The following 10 crystals of space group Amm2 were calculated with LAK in VASP 6.6.1, and the table reports their density of states near the Fermi level and Fermi velocity. Before these calculations, all structures were relaxed with PBEsol. Of the quantities listed, the mean atomic mass is the one determined by the formula and not by the calculations.

| crystal | mean atomic mass (u) | DOS within 0.2 eV of the Fermi level (states/eV per atom) | mean Fermi velocity (×10⁵ m/s) |
|---|---|---|---|
| LaTiCoAu | 110.67 | 0.89 | 2.7 |
| LaTaCoAu | 143.94 | 0.76 | 3.3 |
| LaHfCoAu | 143.33 | 0.73 | 3.6 |
| Ca2AuGe | 87.44 | 0.50 | 4.2 |
| Ca2AgGe | 65.16 | 0.51 | 4.2 |
| YCdSn2 | 109.68 | 0.53 | 5.4 |
| BaCdPb2 | 166.03 | 0.38 | 6.2 |
| BaCdSn2 | 121.79 | 0.40 | 6.5 |
| CaCdSn2 | 97.48 | 0.37 | 7.1 |
| SrCdSn2 | 109.36 | 0.35 | 7.4 |

Among the crystals listed, SrCdSn2 has the highest Fermi velocity, at 7.4 ×10⁵ m/s, while LaTiCoAu has the lowest, at 2.7 ×10⁵ m/s. Crystals with a higher Fermi velocity tend to have a lower density of states near the Fermi level, although the trend is not without exceptions. The trend does not hold for YCdSn2 and Ca2AuGe. Although the Fermi velocity of YCdSn2 is higher (5.4 ×10⁵ m/s compared with 4.2 ×10⁵ m/s), its density of states near the Fermi level of 0.53 states/eV per atom is higher than the 0.50 states/eV per atom of Ca2AuGe.